We calculated the effective hole mass and formation energy for 13 crystals that contain gallium with PBE in VASP, and the results are listed below.

```
crystal            hole mass (mₑ)  formation energy (eV/atom)
BeAlGaO4 (P2_1/m)           2.671                     −2.4874
Sc2GaN3 (C2/m)              0.513                     −1.2225
YSc3Ga2N6 (Pmm2)            0.446                     −1.1513
CsGaTeS (Cc)                1.540                     −0.8909
YScGa2N4 (R3m)              0.482                     −0.8185
YAl2GaN4 (Cmmm)             0.619                     −0.7997
GaCuSeS (Cc)                0.208                     −0.5248
AlGa4InN6 (Cm)              0.432                     −0.5080
Al2GaInAsP3 (Cm)            0.210                     −0.4288
Ga5AsP4 (I-4m2)             0.187                     −0.4021
GaIn2BiSe6 (R3)             0.578                     −0.3931
Ga8SbP7 (Cm)                0.189                     −0.3544
AlGa2In3P6 (Pm)             0.177                     −0.3405
```

The formation energy and the effective hole mass tend to move in opposite directions: where the formation energy is higher, the effective hole mass is mostly smaller. GaIn2BiSe6 and GaCuSeS go against this. With −0.3931 eV/atom, GaIn2BiSe6 has the higher formation energy (for GaCuSeS it is −0.5248 eV/atom), but the effective hole mass of GaIn2BiSe6, 0.578 mₑ, is larger than that of GaCuSeS, 0.208 mₑ. The effective hole mass runs from 0.177 mₑ for AlGa2In3P6 up to 2.671 mₑ for BeAlGaO4. These results don't tell us which crystals can be made in practice. Some of the crystals here exist only on paper.